## Crystals that contain rubidium: formation energy and maximum atomic spin moment

For 8 crystals that contain rubidium, the formation energy and maximum atomic spin moment below were calculated with PBE+U in VASP.

| crystal | structure | formation energy (eV/atom) | max. spin moment of an atom (μB) |
|---|---|---|---|
| RbHfMnF7 | Cmcm | -3.661 | 4.7 |
| RbMn2F6 | Imma | -2.951 | 4.6 |
| RbKMn2F10 | Pmc2_1 | -2.774 | 3.0 |
| Rb2NiCuF6 | Fm-3m | -2.471 | 1.8 |
| RbBaMnO3 | Cmce | -2.211 | 3.8 |
| RbNiSn3O8 | Cm | -1.855 | 1.5 |
| Rb2KFeO3 | C2/m | -1.613 | 4.1 |
| RbVCd4O7 | P6_3mc | -1.570 | 0.0 |

As a rule, a higher formation energy goes with a smaller maximum atomic spin moment in this table. Rb2KFeO3 runs against this: its formation energy is higher than that of Rb2NiCuF6 (-1.613 eV/atom against -2.471 eV/atom), but its maximum atomic spin moment is larger (4.1 μB against 1.8 μB).